# Crystals that contain sulfur compared by density, volume per atom and minimum optical phonon frequency

For 12 crystals that contain sulfur, the following table gives the density, volume per atom and minimum optical phonon frequency. All values were calculated with PBE+D3(BJ), using Quantum ESPRESSO.

<table>
<tr><th>crystal</th><th>density (g/cm³)</th><th>volume per atom (Å³)</th><th>min. optical phonon at Γ (cm⁻¹)</th></tr>
<tr><td>SiS2 (CdI2 type)</td><td>2.88</td><td>17.7</td><td>235.1</td></tr>
<tr><td>Al4Se3S (Pm)</td><td>3.29</td><td>23.8</td><td>65.0</td></tr>
<tr><td>GaS (P-6m2)</td><td>3.93</td><td>21.5</td><td>24.1</td></tr>
<tr><td>ZnS (wurtzite)</td><td>4.17</td><td>19.4</td><td>66.0</td></tr>
<tr><td>GaInS2 (R3m)</td><td>4.38</td><td>23.6</td><td>56.2</td></tr>
<tr><td>Sb2S3 (R-3m)</td><td>4.78</td><td>23.6</td><td>56.4</td></tr>
<tr><td>ZnSnS2 (Cm)</td><td>4.91</td><td>21.0</td><td>71.5</td></tr>
<tr><td>Ga2In2Se3S (P3m1)</td><td>5.10</td><td>26.0</td><td>19.8</td></tr>
<tr><td>CaBiS2F (P4/nmm)</td><td>5.22</td><td>21.1</td><td>30.8</td></tr>
<tr><td>BaBiS2F (P4/nmm)</td><td>5.82</td><td>24.5</td><td>-96.0</td></tr>
<tr><td>PbS2 (P4_2/nmc)</td><td>5.83</td><td>25.8</td><td>-29.9</td></tr>
<tr><td>BiSBr (Pnma)</td><td>6.62</td><td>26.8</td><td>29.2</td></tr>
</table>

- There is a tendency for volume per atom and minimum optical phonon frequency to run in opposite directions: a larger volume per atom generally comes with a lower minimum optical phonon frequency.
- An exception is Al4Se3S: its volume per atom is larger than that of GaS (23.8 Å³ against 21.5 Å³), yet its minimum optical phonon frequency is higher (65.0 cm⁻¹ against 24.1 cm⁻¹).
- A similar departure is seen with BiSBr and BaBiS2F. The volume per atom of BiSBr is larger than that of BaBiS2F, 26.8 Å³ against 24.5 Å³, but its minimum optical phonon frequency, 29.2 cm⁻¹, is higher than that of BaBiS2F, which is -96.0 cm⁻¹.
- No crystal in the table exceeds SiS2 in minimum optical phonon frequency, which reaches 235.1 cm⁻¹ there, and none falls below BaBiS2F, at -96.0 cm⁻¹.
- Dividing the table into the 3 crystals that contain bismuth and those that do not gives mean minimum optical phonon frequency values of -12.0 cm⁻¹ and 62.7 cm⁻¹ respectively.

A negative entry in this table of phonon frequencies should be read as an imaginary frequency, and it indicates that the structure is unstable in this form.